Here we have 6 boron-doped crystals, and for each one the table lists the maximum atomic spin moment and gap between filled and empty levels, which we calculated with LDA in SIESTA. We took the structures as relaxed with PBE and then ran the calculations on them.

```
crystal    crystal structure                     defect  max. spin moment of an atom (μB)  gap between filled and empty levels (eV)
MgC2                  I4/mmm  B-doped, cell of 24 atoms                               0.5                                     0.182
NaYC2O6                   C2  B-doped, cell of 30 atoms                               0.4                                     0.207
SiO2                     I-4  B-doped, cell of 36 atoms                               0.2                                     0.052
ZrHfSi2O8              I-4m2  B-doped, cell of 48 atoms                               0.2                                     0.159
Mg2SiSnN4                I-4  B-doped, cell of 32 atoms                               0.2                                     0.000
Si3N4                  I-43d  B-doped, cell of 28 atoms                               0.1                                     0.000
```

There's a tendency here. Where the maximum atomic spin moment is larger, the gap between filled and empty levels is usually larger as well. Against the trend, B-doped MgC2 has a larger maximum atomic spin moment than B-doped NaYC2O6, 0.5 μB against 0.4 μB, and a gap between filled and empty levels that is smaller, 0.182 eV against 0.207 eV. Among these crystals, B-doped MgC2 has the largest maximum atomic spin moment, 0.5 μB, while B-doped Si3N4 has the smallest, 0.1 μB.